## Calculated volume per atom and density of states near the Fermi level for crystals of space group Pmm2

Below are the volume per atom and density of states near the Fermi level of 10 crystals of space group Pmm2. The calculations used PW91 as implemented in SIESTA.

```
crystal     volume per atom (Å³)  DOS within 0.2 eV of the Fermi level (states/eV per atom)
Na2Mg2GeSe                  28.4                                                      0.181
MgCuPCl                     22.7                                                      0.253
Na2Mg2SeC                   22.7                                                      0.070
Ag2AuSn                     19.6                                                      0.271
Ag2PdSn                     18.4                                                      0.365
CoAg2Sn                     17.7                                                      0.779
MnCoPdPt5                   14.9                                                      1.176
MnCoCu5Pd                   12.5                                                      0.622
MnCoNi5Pd                   11.7                                                      1.222
V2W2CN3                      9.7                                                      0.308
```

Compared pair by pair, the crystal whose volume per atom is larger usually has the lower density of states near the Fermi level. CoAg2Sn and V2W2CN3 go against this tendency. CoAg2Sn has the larger volume per atom (17.7 Å³ against 9.7 Å³), yet its density of states near the Fermi level is higher: 0.779 states/eV per atom against 0.308 states/eV per atom.